Formation energies of crystals of space group Imm2 that contain carbon

The table gives formation energies for 15 crystals of space group Imm2 that contain carbon, calculated with PBE in VASP 6.6.1. The mean atomic masses are fixed by the formulas and were not calculated. Whether every crystal here can actually be made is not shown by calculations of this kind. Some exist only on paper.

| crystal | mean atomic mass (u) | formation energy (eV/atom) |
|---|---|---|
| TaNbCN | 75 | -0.729 |
| Ta6Cr3Fe3C2 | 102 | -0.323 |
| Ta6Mn3Cr3C2 | 102 | -0.322 |
| Ta3WMoC5 | 88 | -0.320 |
| Cr23B2C4 | 44 | -0.099 |
| YTiFe11C | 55 | -0.096 |
| TaNbTeC | 103 | 0.003 |
| Si3Ge2C | 40 | 0.167 |
| NbSi4SnC4 | 37 | 0.261 |
| Ta2Si3Ge3C2 | 69 | 0.298 |
| Si4Ge2SnC3 | 41 | 0.347 |
| Si3Ge3Sn2C2 | 56 | 0.426 |
| Si6Ge3Sn2C5 | 43 | 0.493 |
| GePb8C | 174 | 0.600 |
| Ge2Pb5C3 | 122 | 1.044 |

In these data, mean atomic mass does not follow formation energy in any clear way. The formation energy averages 0.482 eV/atom among the 7 crystals that contain germanium and -0.203 eV/atom among the rest. Ge2Pb5C3 has the highest formation energy in the table, 1.044 eV/atom. The lowest belongs to TaNbCN, with -0.729 eV/atom.